The table lists 11 crystals of space group C2/m that contain oxygen with their volume per atom, band gap and density. We calculate all values with LDA in VASP 6.6.1.

| crystal | volume per atom (Å³) | band gap (eV) | density (g/cm³) |
|---|---|---|---|
| Nb2O5 | 13.97 | 1.89 | 4.5 |
| LaScO3 | 13.90 | 3.07 | 5.5 |
| Ca2LaTaO6 | 13.71 | 3.34 | 6.0 |
| Y2Si2O7 | 12.67 | 4.80 | 4.1 |
| Sc2Ti2O7 | 12.66 | 3.62 | 3.5 |
| CoHgPd2O4 | 12.33 | 0.00 | 9.0 |
| AlInCu2O4 | 11.47 | 1.08 | 6.0 |
| SiGePb2O8 | 10.99 | 0.17 | 8.1 |
| Li2TaVO6 | 10.59 | 1.63 | 5.4 |
| Si3SnO8 | 8.67 | 3.59 | 5.3 |
| Li2MnO3 | 7.78 | 1.49 | 4.2 |

Crystals with a higher density mostly have a smaller band gap. An exception is Ca2LaTaO6 against Li2MnO3: Ca2LaTaO6 has the higher density of the two (6.0 g/cm³ against 4.2 g/cm³), yet its band gap of 3.34 eV is larger than that of Li2MnO3 (1.49 eV). Li2TaVO6 and Si3SnO8 have nearly the same density, 5.4 g/cm³ and 5.3 g/cm³. Their band gap differs clearly: 1.63 eV against 3.59 eV.

Band gaps calculated with LDA are usually smaller than measured ones. LDA tends to underestimate volumes slightly. As a result, its densities are slightly too high. These calculations do not show whether all of these crystals can be made. Some of them exist only on paper.